## Computed volume per atom and density for crystals that contain silicon

The volume per atom and density below are computed values. We got them with PBE in VASP, for 13 crystals that contain silicon.

```
crystal	volume per atom (Å³)	density (g/cm³)
Al2Si (P1)	18.8	2.4
SiC (P4_3)	11.9	2.8
Si7B (P-6m2)	13.3	3.2
Si2Ge (P-4n2)	18.4	3.9
RuSi6 (P-62m)	15.8	4.1
Ti2Si (cubic Laves)	16.1	4.3
Si2Sn5 (P4/mmm)	33.5	4.6
SiAs4 (P-43m)	21.9	5.0
IrSi4Ge2 (P-3m1)	20.4	5.2
Nd3Si2I (R-3m)	30.1	5.7
WSi4 (P3m1)	17.0	5.8
TaSi2 (P6_3/mmc)	15.3	8.6
W3SiGe (Pm-3m)	18.2	11.9
```

Compare the volume per atom with the density. There's no clear pattern in this table. We only need one formula. Density is mass per atom over volume per atom. Use u for the mass and Å³ for the volume. Then times 1.6605 gives g/cm³. Which crystal has the largest volume per atom? That's Si2Sn5, at 33.5 Å³. The smallest belongs to SiC, at 11.9 Å³.